Point defects in crystals that contain scandium: substitution energy and maximum gap near the Fermi level

Below are substitution energy and maximum gap near the Fermi level for 10 point defects in crystals that contain scandium. All values come from PBEsol calculations run in Quantum ESPRESSO 7.5.

| crystal | crystal structure | defect | substitution energy (eV) | max. gap near the Fermi level (eV) |
|---|---|---|---|---|
| ScGaIn2O6 | R3 | Al-doped, cell of 40 atoms | -2.75 | 2.48 |
| Sc2GaN3 | P-3m1 | Cd-doped, cell of 24 atoms | 2.88 | 0.70 |
| Sc3Al2N5 | R-3m | Ga-doped, cell of 40 atoms | 2.25 | 0.46 |
| Y2ScInN4 | I-4m2 | Si-doped, cell of 32 atoms | -0.39 | 0.97 |
| YScInN3 | P3m1 | Hg-doped, cell of 24 atoms | 2.96 | 1.00 |
| ScAlN2 | R-3m | Si-doped, cell of 28 atoms | 1.50 | 0.67 |
| Y2ScGaN4 | R-3m | Al-doped, cell of 32 atoms | 1.61 | 0.71 |
| YScGaN3 | P3m1 | Sn-doped, cell of 24 atoms | 0.91 | 0.68 |
| LaScTa2O8 | Cm | P-doped, cell of 24 atoms | 6.03 | 1.44 |
| YSc4InN6 | C2/m | Hf-doped, cell of 36 atoms | -0.22 | 0.72 |

No crystal in the table exceeds the maximum gap near the Fermi level of Al-doped ScGaIn2O6, 2.48 eV, and none falls below that of Ga-doped Sc3Al2N5, 0.46 eV. No consistent trend connects the substitution energies to the maximum gaps near the Fermi level in this set. The 4 crystals that contain indium have a mean maximum gap near the Fermi level of 1.29 eV, the others one of 0.78 eV.

The defects are neutral, and their energies are for atoms exchanged with the pure elements.